## Minimum direct gaps of crystals that contain oxygen

For 17 crystals that contain oxygen, we compute the minimum direct gaps with PBE+D3(BJ), using VASP 6.6.1, and collect the results in the table below. The crystal structures come from an earlier relaxation with PBE. Unlike the other columns, the mean atomic mass is not a calculated result but follows from the formula.

| crystal | minimum direct gap (eV) | mean atomic mass (u) |
|---|---|---|
| Mg4CdO5 (I4/m) | 2.98 | 29.0 |
| LaAgSO (P4/nmm) | 1.34 | 73.7 |
| LiInO2 (I4_1/amd) | 2.40 | 38.4 |
| Cd3HgO4 (C2/m) | 0.57 | 75.2 |
| Al2O3 (R-3c) | 5.85 | 20.4 |
| MgSiO3 (C2/c) | 4.64 | 20.1 |
| Al3GaO6 (R-3) | 4.70 | 24.7 |
| Cu7AgO4 (C2/m) | 0.44 | 51.4 |
| BeGa2O4 (P2_1/m) | 2.78 | 30.4 |
| AlSbO4 (P3_221) | 2.69 | 35.5 |
| Mg4ZnO5 (I4/m) | 3.63 | 24.3 |
| Ba2HgB2O6 (R-3m) | 1.47 | 53.9 |
| GaInCdO4 (R3m) | 0.61 | 51.6 |
| SnO2 (rutile) | 0.73 | 50.2 |
| GeO2 (P3_221) | 3.29 | 34.9 |
| SiO2 (C222_1) | 5.46 | 20.0 |
| SnSO5 (Pnma) | 0.18 | 33.0 |

The largest minimum direct gap we find is that of Al2O3, 5.85 eV, and the smallest minimum direct gap is that of SnSO5, 0.18 eV. The mean atomic mass and the minimum direct gap mostly move in opposite directions: a higher mean atomic mass usually comes with a smaller minimum direct gap. The trend breaks for Ba2HgB2O6 and SnSO5. Although the mean atomic mass of Ba2HgB2O6 is higher (53.9 u, compared with 33.0 u for SnSO5), the minimum direct gap of Ba2HgB2O6 is larger (1.47 eV, compared with 0.18 eV). The mean minimum direct gap is 4.41 eV for the 3 crystals that contain aluminium, compared with 2.18 eV for the rest of the table.